Calculated volume per atom, elastic constant C13 and formation energy of crystals of space group I4/mmm

Below are calculated values of volume per atom, elastic constant C13 and formation energy for 14 crystals of space group I4/mmm. The calculations used PET-OMat-S in UPET 0.3.1. The mean atomic mass is not a calculated result. It follows from the formula.

| crystal | volume per atom (Å³) | mean atomic mass (u) | C13 (GPa) | formation energy (eV/atom) |
|---|---|---|---|---|
| Al3Sb | 20.0 | 51 | 39 | 0.201 |
| Cu3Ir | 12.6 | 96 | 164 | 0.143 |
| VAg8 | 17.7 | 102 | 79 | 0.140 |
| Al5Cd2 | 18.6 | 51 | 43 | 0.101 |
| Fe4Ni | 11.6 | 56 | 120 | 0.025 |
| LiCu2 | 12.1 | 45 | 63 | −0.007 |
| V8Pt | 13.6 | 67 | 151 | −0.198 |
| NiPd2Si6 | 15.3 | 49 | 120 | −0.248 |
| Mn4Pt5 | 15.1 | 133 | 116 | −0.308 |
| CaMnBiAs | 24.6 | 95 | 30 | −0.439 |
| Ta2NbC3 | 11.3 | 82 | 142 | −0.603 |
| Nb2MoN3 | 10.9 | 54 | 162 | −0.656 |
| Ta2Nb3CN4 | 11.1 | 71 | 139 | −0.885 |
| HfTi6N7 | 10.0 | 40 | 138 | −1.775 |

Of all entries, Cu3Ir shows the highest elastic constant C13 (164 GPa). The lowest elastic constant C13 belongs to CaMnBiAs (30 GPa). Where the elastic constant C13 is higher, the volume per atom is mostly smaller. Cu3Ir has a higher elastic constant C13 than HfTi6N7, at 164 GPa against 138 GPa. Yet its volume per atom is larger, at 12.6 Å³ against 10.0 Å³.